Computed values of surface energy and mean nearest-neighbour distance, films that contain palladium

Here you find 8 films that contain palladium, each with its surface energy and mean nearest-neighbour distance. These numbers come from PBEsol calculations run in GPAW 26.7.0.

| crystal | crystal structure | film | surface energy (J/m²) | mean nearest-neighbour distance (Å) |
|---|---|---|---|---|
| PdPtSe2S2(001) | P2_1/c | 8.4 Å | 0.7 | 2.2776 |
| NiAuPdSn(11-20) | P3m1 | 8.0 Å | 1.2 | 2.5035 |
| Y2PdPtBi2(11-20) | R3m | 7.0 Å | 1.2 | 2.7987 |
| Ag3Pd(11-20) | P-6m2 | 5.6 Å | 1.4 | 2.7204 |
| PdPtSiGe(100) | Pmn2_1 | 7.2 Å | 1.5 | 2.4047 |
| AuPd(110) | P4/mmm | 6.0 Å | 1.6 | 2.7976 |
| Co3Pd(110) | Pmmm | 8.3 Å | 2.1 | 2.4126 |
| FeCoPd(110) | I4mm | 7.8 Å | 2.2 | 2.4057 |

The mean nearest-neighbour distance is largest for Y2PdPtBi2(11-20) (2.7987 Å) and smallest for PdPtSe2S2(001) (2.2776 Å). Knowing the mean nearest-neighbour distance of a crystal here does not tell you much about its surface energy. The mean nearest-neighbour distance is almost equal for PdPtSiGe(100) (2.4047 Å) and FeCoPd(110) (2.4057 Å). Their surface energy differs clearly, with 1.5 J/m² against 2.2 J/m².